## Computed mean nearest-neighbour distance and density across a set of crystals that contain selenium

Listed here are 8 crystals that contain selenium together with their mean nearest-neighbour distance and density, which were obtained from PBE+D3(BJ) calculations in VASP. Mean atomic masses were obtained from the formulas and are not outputs of the calculations.

\begin{tabular}{lrrr}
\hline
crystal & mean atomic mass (u) & mean nearest-neighbour distance (Å) & density (g/cm³) \\
\hline
Sn2Te2SeS (P2/m) & 100.6 & 2.7784 & 6.1 \\
SbAsTeSe2 (P2/m) & 96.4 & 2.7584 & 6.2 \\
LaBiSe2O (P4/nmm) & 104.4 & 2.6016 & 7.0 \\
TiW2MoSe8 (Pmm2) & 95.3 & 2.5320 & 7.9 \\
NbSnSe2S2 (Cm) & 72.3 & 2.5320 & 5.3 \\
ReSnSeS3 (P3m1) & 80.0 & 2.5210 & 6.5 \\
Ge4TeSe3S4 (P3m1) & 65.3 & 2.5148 & 5.1 \\
GaInSe2 (Pm) & 85.6 & 2.5092 & 5.3 \\
\hline
\end{tabular}

Of all entries, GaInSe2 has the smallest mean nearest-neighbour distance at 2.5092 Å, whereas Sn2Te2SeS reaches 2.7784 Å, the largest mean nearest-neighbour distance listed. There is a general tendency for the mean atomic mass to be higher where the mean nearest-neighbour distance is larger.

One deviation concerns NbSnSe2S2 and GaInSe2, where the mean nearest-neighbour distance is larger for NbSnSe2S2 (2.5320 Å, compared with 2.5092 Å for GaInSe2) but the mean atomic mass of NbSnSe2S2 (72.3 u) is lower than that of GaInSe2 (85.6 u). The crystals Ge4TeSe3S4 and GaInSe2 have almost the same mean nearest-neighbour distance, 2.5148 Å and 2.5092 Å, but clearly different values of mean atomic mass, 65.3 u and 85.6 u.